### Table of distance to the site's neighbours and change in volume per atom for point defects in crystals that contain oxygen

For 14 point defects in crystals that contain oxygen I computed the distance to the site's neighbours and change in volume per atom using SevenNet-0 as implemented in SevenNet. The values are collected below.

\begin{tabular}{lrrrr}
\hline
crystal & crystal structure & defect & mean distance to neighbours (Å) & change in volume (\%) \\
\hline
GeO2 & P4\_2/mnm & Na-doped, cell of 48 atoms & 2.15 & 3.3 \\
CaCu2O3 & Pmmn & Sb-doped, cell of 48 atoms & 2.07 & 2.4 \\
MgO & rock salt & 6.25\% Ga & 2.22 & 2.2 \\
In2O3 & R-3c & Ce-doped, cell of 30 atoms & 2.32 & 2.1 \\
MnHO2 & P2\_1/c & F-doped, cell of 32 atoms & 1.60 & 1.6 \\
Si3GeO8 & C2/m & 12.5\% N & 1.87 & 1.4 \\
Sc2Si2O7 & C2/m & Lu-doped, cell of 33 atoms & 2.23 & 1.1 \\
LuScAl2O6 & P-3m1 & F-doped, cell of 30 atoms & 1.92 & 1.1 \\
Mg5ZnO6 & P31m & 6.67\% Ga & 1.91 & 1.0 \\
YAlO3 & R32 & Ge-doped, cell of 40 atoms & 2.06 & 0.9 \\
SnSiO4 & Cmmm & N-doped, +0.8\% biaxial strain in the (001) plane, cell of 24 atoms & 1.75 & 0.6 \\
ZnHgC2O6 & R-3 & Ag-doped, cell of 40 atoms & 2.41 & -0.3 \\
IrO2 & P4\_2/mnm & Li-doped, cell of 24 atoms & 2.05 & -1.3 \\
OsO3 & ReO3 type & H-doped, cell of 32 atoms & 1.93 & -8.0 \\
\hline
\end{tabular}

The largest distance to the site's neighbours here belongs to Ag-doped ZnHgC2O6, at 2.41 Å. At the other end is F-doped MnHO2, with 1.60 Å. As far as I can tell, the change in volume per atom and the distance to the site's neighbours vary independently in this table.